Calculated band gaps of crystals of space group P6_3/mmc that contain oxygen

The entries in the table are the band gaps of 12 crystals of space group P6_3/mmc that contain oxygen, computed with r2SCAN in VASP 6.6.1. The atomic positions and cell shapes had already been relaxed with PBEsol before the present calculations. The mean atomic mass is simply obtained from the formula, whereas the other values come from the calculations.

```
crystal     band gap (eV)  mean atomic mass (u)
MgO                  4.03                  20.2
LuYO3                3.69                  62.4
Ba3Nb2PbO9           2.95                  63.3
LiInO2               2.40                  38.4
Cs3CuO               1.80                  95.7
Zn2GaInO5            1.78                  43.9
BaMnO3               1.11                  48.1
GaHgO2               0.00                  75.6
YVO3                 0.00                  37.6
ScMnO3               0.00                  29.6
NiAuO2               0.00                  71.9
Ga2Cd4O7             0.00                  53.9
```

With 1.80 eV and 1.78 eV, Cs3CuO and Zn2GaInO5 are close in band gap, yet their mean atomic mass is 95.7 u and 43.9 u respectively. The mean atomic mass does not follow the band gap in any recognisable way here.